## Calculated values of defect formation energy and gap between filled and empty levels for point defects in crystals that contain germanium

The following table contains calculated defect formation energy and gap between filled and empty levels for 9 point defects in crystals that contain germanium. The calculations were done with r2SCAN in GPAW.

```json
[
  {"crystal": "SiGe7Sn4", "crystal structure": "P3m1", "defect": "Ge-on-Sn antisite (site 1 of 4), cell of 36 atoms", "defect formation energy (eV)": -0.060, "gap between filled and empty levels (eV)": 0.00},
  {"crystal": "Ge", "crystal structure": "P6_3/mmc", "defect": "Ge vacancy (site 1 of 2), cell of 31 atoms", "defect formation energy (eV)": 2.562, "gap between filled and empty levels (eV)": 0.00},
  {"crystal": "Si4Ge5Sn3", "crystal structure": "P3m1", "defect": "Ge vacancy (site 5 of 5), cell of 35 atoms", "defect formation energy (eV)": 1.111, "gap between filled and empty levels (eV)": 0.00},
  {"crystal": "Si5Ge", "crystal structure": "Cm", "defect": "Si vacancy (site 4 of 10), cell of 35 atoms", "defect formation energy (eV)": 3.768, "gap between filled and empty levels (eV)": 0.00},
  {"crystal": "Mg4SiGeO8", "crystal structure": "P3m1", "defect": "Mg vacancy (site 1 of 2), cell of 27 atoms", "defect formation energy (eV)": 9.188, "gap between filled and empty levels (eV)": 0.00},
  {"crystal": "Si14GeSn", "crystal structure": "P-42m", "defect": "Si vacancy (site 4 of 5), cell of 31 atoms", "defect formation energy (eV)": 2.595, "gap between filled and empty levels (eV)": 0.00},
  {"crystal": "TiSi2GeO8", "crystal structure": "Immm", "defect": "Si vacancy, cell of 35 atoms", "defect formation energy (eV)": 14.423, "gap between filled and empty levels (eV)": 0.04},
  {"crystal": "Si8Ge7C", "crystal structure": "C2", "defect": "Si-on-Ge antisite (site 2 of 4), cell of 32 atoms", "defect formation energy (eV)": -0.024, "gap between filled and empty levels (eV)": 0.57},
  {"crystal": "Si6Ge", "crystal structure": "R3m", "defect": "Si-on-Ge antisite (site 2 of 2), cell of 42 atoms", "defect formation energy (eV)": -0.012, "gap between filled and empty levels (eV)": 0.73}
]
```

The defect formation energies show no clear dependence on the gaps between filled and empty levels in this table. The defect formation energy ranges from -0.060 eV for the Ge-on-Sn antisite in SiGe7Sn4 to 14.423 eV for the Si vacancy in TiSi2GeO8. All defects considered here are neutral. I give their energies for atoms exchanged with the pure elements.